# Computed effective hole mass and mean nearest-neighbour distance for a set of crystals of three elements

Listed here are 10 crystals of three elements together with their effective hole mass and mean nearest-neighbour distance, as calculated in VASP at the r2SCAN level. The mean atomic mass given for each crystal follows from its formula alone.

| crystal | structure | mean atomic mass (u) | hole mass (mₑ) | mean nearest-neighbour distance (Å) |
|---|---|---|---|---|
| TiSnO3 | I4/m | 42.9 | 0.782 | 1.8970 |
| B3AsP2 | Imm2 | 28.2 | 0.261 | 1.9734 |
| Zn5CdO6 | Cm | 44.6 | 0.496 | 1.9864 |
| VFeP | half-Heusler | 45.9 | 0.974 | 2.2972 |
| Ag3PbP7 | P2_1/m | 68.0 | 0.575 | 2.3157 |
| La4Y2O9 | C2/m | 58.5 | 1.990 | 2.3303 |
| Zn5SeS4 | I-4m2 | 53.4 | 0.419 | 2.3485 |
| Pt4Se3S | P-1 | 131.2 | 0.685 | 2.3799 |
| Cd4Te3Se | Cm | 113.9 | 0.240 | 2.7535 |
| HgPbSe2 | I4/mcm | 141.4 | 0.396 | 2.8646 |

On the whole, the mean nearest-neighbour distance tends to be larger where the mean atomic mass is higher. Compare Ag3PbP7 and Zn5SeS4: the mean atomic mass is higher for Ag3PbP7 (68.0 u as opposed to 53.4 u), yet the mean nearest-neighbour distance of Ag3PbP7 is smaller, at 2.3157 Å against 2.3485 Å. The mean nearest-neighbour distance ranges from 1.8970 Å for TiSnO3 to 2.8646 Å for HgPbSe2.